Calculated band gaps for crystals of three elements

This table covers 8 crystals of three elements. It gives their band gaps, calculated with revPBE. The program was Quantum ESPRESSO. Before these calculations, the structures were relaxed with PBEsol. The mean atomic mass is taken directly from the formula.

\begin{tabular}{lrrr}
\hline
crystal & structure & mean atomic mass (u) & band gap (eV) \\
\hline
GeC2O6 & C222 & 21.41 & 4.455 \\
ZrSi3O8 & P3m1 & 25.29 & 4.771 \\
CrWN2 & P-6m2 & 65.96 & 0.000 \\
MgHgTe2 & P-4m2 & 120.02 & 0.725 \\
Cu3SbTe4 & Pm-3m & 102.85 & 0.000 \\
HfVO4 & I4\_1md & 48.90 & 0.000 \\
SiSeS & P1 & 46.37 & 2.652 \\
HfGeO4 & Cmmm & 52.52 & 1.845 \\
\hline
\end{tabular}

Crystals that contain oxygen: 4 entries, mean band gap 2.768 eV. All others: mean band gap 0.844 eV. In most cases a larger band gap goes with a lower mean atomic mass. This is a tendency, not a law. Compare MgHgTe2 and CrWN2. The band gap of MgHgTe2 is larger: 0.725 eV against 0.000 eV. But its mean atomic mass is higher: 120.02 u against 65.96 u.